Calculated formation energy, mean nearest-neighbour distance and density of states near the Fermi level of 11 crystals that contain tantalum. Method PBEsol, program VASP. The mean atomic mass is not calculated but taken from the formula.

| crystal | formation energy (eV/atom) | mean atomic mass (u) | mean nearest-neighbour distance (Å) | DOS within 0.2 eV of the Fermi level (states/eV per atom) |
|---|---|---|---|---|
| TaAl2 (fluorite) | 0.60 | 78.3 | 2.687 | 1.1 |
| Ta3VWC5 (Imm2) | -0.45 | 83.8 | 2.167 | 0.4 |
| TaPbSeO3 (Amm2) | -1.61 | 85.9 | 2.137 | 0.5 |
| NaLiTa2Se6 (Cmmm) | -0.68 | 86.6 | 2.611 | 0.2 |
| Ta3Cu4 (I4/mmm) | 0.08 | 113.9 | 2.588 | 0.7 |
| Ta2W2CN (P2/m) | -0.47 | 125.9 | 2.126 | 0.4 |
| TaRu2 (cubic Laves) | -0.04 | 127.7 | 2.666 | 1.2 |
| Ta2CoMo (Heusler) | -0.13 | 129.2 | 2.702 | 0.8 |
| Ta2Mo (Fmmm) | -0.07 | 152.6 | 2.711 | 0.9 |
| Ta3Ag (P2/m) | 0.22 | 162.7 | 2.731 | 0.9 |
| TaW6 (C2/m) | -0.06 | 183.4 | 2.730 | 0.4 |

Ta3Ag tops the table in mean nearest-neighbour distance with 2.731 Å, and Ta2W2CN comes last with 2.126 Å. Crystals with a larger mean nearest-neighbour distance mostly have a higher mean atomic mass. TaAl2 and Ta2W2CN go against this. TaAl2 has the larger mean nearest-neighbour distance (2.687 Å against 2.126 Å) but a lower mean atomic mass (78.3 u against 125.9 u).